Using PBE in CP2K, band gaps were calculated for 6 crystals that contain selenium, and the table gives the results. The mean atomic mass needs no calculation of the crystal, since the formula fixes it.

```
crystal            band gap (eV)  mean atomic mass (u)
AlGa2InSe6 (Cm)             0.46                 75.51
Cu6Te2SeS3 (P3m1)           0.00                 67.64
Mg2HgSe2S (Imm2)            1.10                 73.20
TaBiSe4 (Cm)                0.00                117.64
KAg3Se2 (C2/m)              0.00                 86.77
InTlSe2 (I4/mcm)            0.69                119.29
```

For TaBiSe4 and InTlSe2, similar values of mean atomic mass, 117.64 u and 119.29 u, come with distinct values of band gap, 0.00 eV and 0.69 eV. Here, knowing the mean atomic mass of a crystal says little about its band gap.